Listed below are the maximum atomic spin moments of 10 crystals that contain palladium, as calculated with revPBE in FLEUR MaX-R8.1. For the geometry, we used structures that had already been relaxed with PBEsol. Keep in mind that the mean atomic mass comes from the chemical formula, not from the calculations.

```
crystal     structure  max. spin moment of an atom (μB)  mean atomic mass (u)
FeCoAuPd         Pmmm                              3.08                104.54
FeCoPd2          Pmmm                              3.00                 81.90
FePd           P4/mmm                              2.97                 81.13
MnFe4Pd2Pt       Pmmm                              2.94                 85.78
Fe2PdPt          Pmmm                              2.93                103.30
FeCoNiPd         Pmmm                              2.92                 69.97
Fe2CoPd        P4/mmm                              2.86                 69.26
MnFeCoPd         Pmmm                              2.56                 69.03
CoPd        CsCl type                              2.00                 82.68
Ni7Pd           Fm-3m                              0.74                 64.66
```

The maximum atomic spin moment is largest for FeCoAuPd (3.08 μB) and smallest for Ni7Pd (0.74 μB). In most cases, the crystal with the larger maximum atomic spin moment also has the higher mean atomic mass. This does not hold for FeCoPd2 and Fe2PdPt. The maximum atomic spin moment of FeCoPd2 is larger (3.00 μB against 2.93 μB), but its mean atomic mass of 81.90 u is lower than the 103.30 u of Fe2PdPt. Although MnFe4Pd2Pt and Fe2PdPt are close in maximum atomic spin moment, at 2.94 μB and 2.93 μB, their mean atomic mass is quite different (85.78 u and 103.30 u).